The table lists the maximum atomic spin moment and surface energy of 13 films with (010) faces, calculated with PBEsol in VASP.

| crystal | crystal structure | film | max. spin moment of an atom (μB) | surface energy (J/m²) |
|---|---|---|---|---|
| CrF2(010) | P2_1/c | 4.6 Å | 3.6 | 0.85 |
| MnFeCo2(010) | Imm2 | 8.0 Å | 3.3 | 2.62 |
| Fe2Co(010) | Fmmm | 4.0 Å | 2.6 | 2.65 |
| CoNiCu(010) | Imm2 | 7.0 Å | 1.8 | 2.41 |
| MnW(010) | Cmmm | 12.8 Å | 1.8 | 3.16 |
| Co5Ir(010) | Cmmm | 10.5 Å | 1.8 | 3.03 |
| CoCuAg2(010) | C2/m | 8.0 Å | 1.8 | 1.30 |
| BaNiF4(010) | Cmc2_1 | 21.6 Å | 1.7 | 0.31 |
| CoNiRu(010) | Pmm2 | 12.5 Å | 1.6 | 3.01 |
| TiVO4(010) | Pc | 13.7 Å | 1.3 | 0.69 |
| Al3CoNi(010) | Imm2 | 7.3 Å | 0.9 | 1.98 |
| Ni2Pd(010) | Immm | 5.3 Å | 0.8 | 2.29 |
| NiCuRu(010) | Imm2 | 9.0 Å | 0.6 | 2.43 |

The maximum atomic spin moment spans from 0.6 μB for NiCuRu(010) to 3.6 μB for CrF2(010). Across these crystals, the maximum atomic spin moment does not follow the surface energy in any clear way. The 6 crystals that contain nickel have a mean maximum atomic spin moment of 1.2 μB, compared with 2.3 μB for the others.